**Computed elastic constant C44, longitudinal speed of sound, Debye temperature and bulk modulus of selected crystals that contain cadmium**

Below are the elastic constant C44, longitudinal speed of sound, Debye temperature and bulk modulus of 9 crystals that contain cadmium. None of these values is measured: each was calculated with Stillinger-Weber, using LAMMPS.

| crystal | structure | C44 (GPa) | longitudinal speed of sound (km/s) | elastic Debye temperature (K) | bulk modulus (GPa) |
|---|---|---|---|---|---|
| Zn2Cd3Se2S3 | R3m | 35.23 | 4.862 | 318.7 | 66.6 |
| Zn4CdSe3S2 | R3m | 32.43 | 4.832 | 306.6 | 70.7 |
| Zn4CdTeS4 | R3m | 28.85 | 5.610 | 334.0 | 96.7 |
| Zn2Cd5Se6S | R3m | 26.75 | 4.264 | 268.0 | 58.4 |
| ZnCd2Se3 | P3m1 | 25.22 | 4.173 | 259.2 | 57.9 |
| Zn3CdTe4 | P-43m | 25.21 | 3.793 | 209.4 | 53.5 |
| Cd3Hg3Se5S | P3m1 | 22.97 | 3.579 | 212.5 | 54.2 |
| Cd3HgTe4 | P-43m | 21.94 | 3.235 | 174.5 | 42.5 |
| Zn2CdHg3Te6 | P3m1 | 13.82 | 3.141 | 164.4 | 46.4 |

- If the crystals are compared in pairs, the one with the higher bulk modulus usually also has the higher Debye temperature.
- Zn4CdSe3S2 and Zn2Cd3Se2S3 go against this tendency. The bulk modulus is higher for Zn4CdSe3S2 (70.7 GPa) than for Zn2Cd3Se2S3 (66.6 GPa), whereas the Debye temperature of Zn4CdSe3S2, 306.6 K, is lower than that of Zn2Cd3Se2S3, 318.7 K.
- Averaged over the 3 crystals that contain mercury, the bulk modulus is 47.7 GPa. The remaining crystals average 67.3 GPa.